The table below lists the band gap, mean nearest-neighbour distance and lattice parameter c of 11 crystals of space group I4_1/a, all calculated with LDA in Quantum ESPRESSO.

```
crystal   band gap (eV)  mean nearest-neighbour distance (Å)  c (Å)
Au2PbSe4          0.000                               2.5434  12.70
CaAu2Se4          0.240                               2.5255  12.38
SrAu2Se4          0.333                               2.5454  12.50
BaAu2Se4          0.479                               2.5608  12.53
SrAu2O4           1.659                               2.0706  10.09
WPbO4             2.880                               1.9172  11.63
CaWO4             3.988                               1.8905  11.01
BaMoO4            4.048                               1.9196  12.40
ZrHfO4            4.226                               2.0621  10.19
SrWO4             4.352                               1.9094  11.57
HfGeO4            4.360                               1.8246  10.36
```

A larger mean nearest-neighbour distance mostly goes together with a smaller band gap in this table, although some crystals depart from this. BaAu2Se4 is an exception: its mean nearest-neighbour distance is larger than that of Au2PbSe4 (2.5608 Å against 2.5434 Å), yet its band gap is larger, 0.479 eV against 0.000 eV. Compare SrAu2O4 and ZrHfO4, whose mean nearest-neighbour distance values, 2.0706 Å and 2.0621 Å, nearly coincide. The band gap is 1.659 eV for SrAu2O4 and 4.226 eV for ZrHfO4, a clear difference. The largest band gap in the table belongs to HfGeO4 (4.360 eV), the smallest to Au2PbSe4 (0.000 eV). Consider the series CaAu2Se4 0.240 eV, SrAu2Se4 0.333 eV, BaAu2Se4 0.479 eV. One element is replaced by the next one down its group, and each time the band gap increases.